Substitution energy, distance to the site's neighbours, change in volume per atom and density of states near the Fermi level for a set of germanium-doped crystals that contain nitrogen

The following values of the substitution energy, distance to the site's neighbours, change in volume per atom and density of states near the Fermi level refer to 9 germanium-doped crystals that contain nitrogen and were obtained from r2SCAN calculations performed with VASP.

| crystal | crystal structure | defect | substitution energy (eV) | mean distance to neighbours (Å) | change in volume (%) | DOS within 0.4 eV of the Fermi level (states/eV per atom) |
|---|---|---|---|---|---|---|
| Ti2AlN | P6_3/mmc | Ge-doped, cell of 32 atoms | -0.109 | 2.882 | -0.53 | 0.416 |
| ZrTiCN | R3m | Ge-doped, cell of 32 atoms | 3.665 | 2.436 | 3.67 | 0.342 |
| HfTiN2 | Pmmn | Ge-doped, cell of 32 atoms | 5.872 | 2.218 | 1.25 | 0.322 |
| Hf2TiCN2 | P3m1 | Ge-doped, cell of 24 atoms | 4.094 | 2.431 | 5.20 | 0.285 |
| Al2PN | R-3m | Ge-doped, cell of 28 atoms | 1.245 | 2.515 | 1.01 | 0.177 |
| Al4PN3 | P3m1 | Ge-doped, cell of 32 atoms | 1.815 | 2.363 | -0.10 | 0.131 |
| Ga3PN2 | P3m1 | Ge-doped, cell of 36 atoms | 1.298 | 1.912 | 0.69 | 0.102 |
| Ga6PN5 | P3m1 | Ge-doped, cell of 36 atoms | 3.910 | 2.274 | 4.04 | 0.100 |
| B3PN2 | P3m1 | Ge-doped, cell of 24 atoms | 2.388 | 1.936 | 0.67 | 0.061 |

Of all entries, the change in volume per atom is largest for Ge-doped Hf2TiCN2 and smallest for Ge-doped Ti2AlN, the values being 5.20 % and -0.53 % respectively. For most pairs of crystals in the table, the one with the higher substitution energy also has the larger change in volume per atom. Ge-doped HfTiN2 and Ge-doped Ga6PN5 illustrate that the relation is not strict: Ge-doped HfTiN2 has the higher substitution energy of the two (5.872 eV against 3.910 eV), yet the smaller change in volume per atom (1.25 % against 4.04 %). The 3 crystals that contain aluminium have a mean change in volume per atom of 0.13 %, against 2.59 % for the remaining entries.